For 15 crystals of space group R32 we calculated the band gap and volume per atom with PBE in VASP 6.6.1, and the table collects the results.

| crystal | band gap (eV) | volume per atom (Å³) |
|---|---|---|
| Zr2HfS3 | 0.00 | 17.65 |
| Au5Sn | 0.00 | 18.90 |
| CaSc2NbO6 | 0.00 | 12.72 |
| NaNO3 | 2.84 | 13.47 |
| Zn6TeSe5 | 0.00 | 20.51 |
| YSc2TiO6 | 0.00 | 12.49 |
| BaAl2PbO6 | 0.00 | 11.70 |
| Nb3Al2W3 | 0.00 | 16.52 |
| CaZrAl2O6 | 3.68 | 10.12 |
| SrZrAl2O6 | 3.49 | 10.53 |
| SrZrFe2O6 | 0.93 | 11.77 |
| CuAu5 | 0.00 | 17.13 |
| MgZrAl2O6 | 3.74 | 9.67 |
| Ni3Se2 | 0.00 | 15.32 |
| LaIn3B4O12 | 3.24 | 11.94 |

The volume per atom is largest for Zn6TeSe5 (20.51 Å³) and smallest for MgZrAl2O6 (9.67 Å³). As a rough pattern, crystals with a larger band gap tend to have a smaller volume per atom, though not every pair follows it. NaNO3 and BaAl2PbO6 go against the trend. NaNO3 has the larger band gap of the two (2.84 eV versus 0.00 eV), but its volume per atom of 13.47 Å³ is larger than the 11.70 Å³ we get for BaAl2PbO6. The 9 crystals that contain oxygen have a mean volume per atom of 11.60 Å³. For the rest, the mean is 17.67 Å³. In the series MgZrAl2O6 9.67 Å³, CaZrAl2O6 10.12 Å³, SrZrAl2O6 10.53 Å³ we swap one element for the next one down its group, and each swap raises the volume per atom.